Crystals that contain oxygen: calculated refractive index and minimum direct gap

The refractive index and minimum direct gap of 11 crystals that contain oxygen are listed below. They were computed with the unnamed plane-wave code, using LDA. All structures had first been relaxed with PBEsol. Unlike the other columns, the mean atomic mass comes from the formula alone. These calculations do not show whether all of these crystals can be made. Some exist only on paper.

| crystal | structure | long-wavelength refractive index | minimum direct gap (eV) | mean atomic mass (u) |
|---|---|---|---|---|
| SiO2 | Pbcn | 1.881 | 5.6 | 20 |
| SiO2 | P4_12_12 | 1.507 | 5.4 | 20 |
| CaZnC2O6 | R-3 | 1.774 | 4.9 | 23 |
| ZnCdC2O6 | R-3 | 1.873 | 4.0 | 30 |
| Sr3V2O8 | R-3m | 1.981 | 3.7 | 38 |
| Li2TaNbO6 | R3 | 2.316 | 3.5 | 38 |
| TiO2 | Pbcn | 2.744 | 2.7 | 27 |
| MgZnO2 | R-3m | 2.040 | 2.3 | 30 |
| SrTiO3 | Amm2 | 2.499 | 2.2 | 37 |
| GeO2 | Pbcn | 2.143 | 1.9 | 35 |
| Ba3BPO3 | P6_3/mmc | 2.304 | 1.6 | 63 |

The minimum direct gap of SiO2 (Pbcn) is 5.6 eV, the largest in the table. The minimum direct gap of Ba3BPO3 is 1.6 eV, the smallest. As a tendency, the minimum direct gap is smaller in crystals whose refractive index is higher. This does not hold for every pair. Compare TiO2 with GeO2. The refractive index is higher for TiO2 (2.744) than for GeO2 (2.143). Still, the minimum direct gap of TiO2 is larger, at 2.7 eV against 1.9 eV. Likewise, SiO2 (Pbcn) has a higher refractive index than CaZnC2O6 (1.881 and 1.774). Its minimum direct gap does not follow. It is larger, with 5.6 eV for SiO2 (Pbcn) and 4.9 eV for CaZnC2O6. Compare Li2TaNbO6 with Ba3BPO3. Their values of refractive index are close, at 2.316 and 2.304. Their values of minimum direct gap are not: 3.5 eV and 1.6 eV.